This table gives calculated values of the gap between filled and empty levels and maximum atomic spin moment for 10 point defects in crystals that contain nitrogen. The calculations used r2SCAN as implemented in the unnamed code.

```
crystal    crystal structure                                           defect  gap between filled and empty levels (eV)  max. spin moment of an atom (μB)
CuPN2                  I-42d                       Sn-doped, cell of 40 atoms                                      0.00                              0.11
GaN                 wurtzite                       Te-doped, cell of 36 atoms                                      0.00                              0.18
Mg2PN3                Cmc2_1                                         12.5% Sb                                      0.92                              0.18
Hf3Ge3N8                Imm2                                          3.12% C                                      0.94                              0.40
Mg3BN3                P4/mmm                      B vacancy, cell of 55 atoms                                      0.00                              0.41
Si3N4                 P6_3/m                       Rh-doped, cell of 42 atoms                                      0.61                              0.44
ZnAl6SiN8                 Pm       Al vacancy (site 1 of 4), cell of 31 atoms                                      0.57                              0.57
AlGa2N3                 P3m1                       Ti-doped, cell of 48 atoms                                      0.00                              0.58
Ca2NiN2               I4/mmm                        O-doped, cell of 30 atoms                                      0.38                              1.12
GaInN2                 P-4m2  25% Eu, −0.5% biaxial strain in the (001) plane                                      0.00                              5.99
```

There is no obvious connection here between the maximum atomic spin moment and the gap between filled and empty levels. For the Al vacancy in ZnAl6SiN8 the maximum atomic spin moment is 0.57 μB and for Ti-doped AlGa2N3 it is 0.58 μB, almost the same. Their gap between filled and empty levels, at 0.57 eV and 0.00 eV, is clearly different.